Here we look at 16 crystals of three elements. Their mean nearest-neighbour distance, formation energy and density, given in the table, come from calculations with PET-OMAD-S carried out in UPET. Unlike the other columns, the mean atomic mass needs no calculation of this kind, since it follows from the formula.

| crystal | structure | mean atomic mass (u) | mean nearest-neighbour distance (Å) | formation energy (eV/atom) | density (g/cm³) |
|---|---|---|---|---|---|
| Re3S3N2 | P-62m | 85 | 2.235 | 0.55 | 11.5 |
| Ca5Mg3C16 | Fmmm | 19 | 1.622 | 0.27 | 2.1 |
| AlInP2 | R-3m | 51 | 2.575 | -0.18 | 4.7 |
| W2MoN3 | P3m1 | 84 | 1.977 | -0.27 | 12.2 |
| BaPd2P2 | I4/mmm | 82 | 2.593 | -0.80 | 7.5 |
| GaIn3N4 | P6_3mc | 59 | 2.026 | -0.15 | 6.8 |
| SiGeSn2 | P2/c | 85 | 2.559 | 0.16 | 5.1 |
| Na3LiCl4 | Pm-3m | 27 | 2.750 | -1.82 | 2.2 |
| BaHCl | P4/nmm | 58 | 2.815 | -1.64 | 4.3 |
| Pb5Se3S2 | C2/m | 134 | 2.985 | -0.53 | 8.1 |
| Al3PtRh2 | Cmmm | 80 | 2.592 | -1.05 | 9.9 |
| B2PN | R-3m | 17 | 1.912 | 0.81 | 3.6 |
| Rb4I3Br | Pm-3m | 100 | 3.598 | -1.65 | 3.6 |
| GaInS3 | R32 | 56 | 2.477 | -0.55 | 4.7 |
| SrLi2Ga2 | I4/mmm | 48 | 2.690 | -0.30 | 3.7 |
| Cu2AgPt | Pmm2 | 108 | 2.572 | 0.00 | 13.1 |

Of all the crystals in the table, Rb4I3Br has the largest mean nearest-neighbour distance, 3.598 Å, and Ca5Mg3C16 the smallest, 1.622 Å. Broadly speaking, the crystals with a larger mean nearest-neighbour distance are those with a lower formation energy, though the link is a tendency rather than a rule. One exception is SiGeSn2 compared with W2MoN3. Its mean nearest-neighbour distance of 2.559 Å exceeds the 1.977 Å of W2MoN3, while its formation energy of 0.16 eV/atom is higher than the -0.27 eV/atom of W2MoN3. The same kind of reversal occurs for AlInP2 relative to GaInS3. Here AlInP2 is the crystal with the larger mean nearest-neighbour distance, 2.575 Å as opposed to 2.477 Å, while its formation energy turns out to be higher than that of GaInS3 (-0.18 eV/atom against -0.55 eV/atom). Although the mean nearest-neighbour distance of SiGeSn2 (2.559 Å) is close to that of Al3PtRh2 (2.592 Å), the two crystals differ clearly in formation energy, with 0.16 eV/atom and -1.05 eV/atom.